Density, volume per atom and formation energy of crystals that contain cobalt

Listed are 10 crystals that contain cobalt with their density, volume per atom and formation energy, as calculated with PBE in Quantum ESPRESSO.

| crystal | structure | density (g/cm³) | volume per atom (Å³) | formation energy (eV/atom) |
|---|---|---|---|---|
| Co2RhIr | Pmm2 | 13.452 | 12.745 | 0.035 |
| CoRu11 | Pmm2 | 11.978 | 13.524 | 0.033 |
| CaZrCo10 | P6/mmm | 7.425 | 13.431 | 0.005 |
| CaFeCoSb2 | I-4m2 | 6.402 | 20.665 | −0.208 |
| TiNbAl2Co4 | P-4m2 | 6.939 | 12.877 | −0.294 |
| Co3S4 | Fd-3m | 5.050 | 14.329 | −0.437 |
| Co3NiSi8 | Cmmm | 4.940 | 12.890 | −0.460 |
| YCoCuP2 | I-4m2 | 6.307 | 14.393 | −0.808 |
| LiCoF4 | I4_1/amd | 3.048 | 12.881 | −2.103 |
| MgTi2CoO6 | R3 | 4.379 | 10.427 | −2.508 |

The volume per atom varies without clear regard to the formation energy. The volume per atom ranges from 10.427 Å³ for MgTi2CoO6 to 20.665 Å³ for CaFeCoSb2.

Volumes from PBE tend to be slightly larger than measured ones, which makes the densities slightly too low. Not all of these crystals are necessarily possible to make. Calculations like these do not decide this, and some exist only on paper.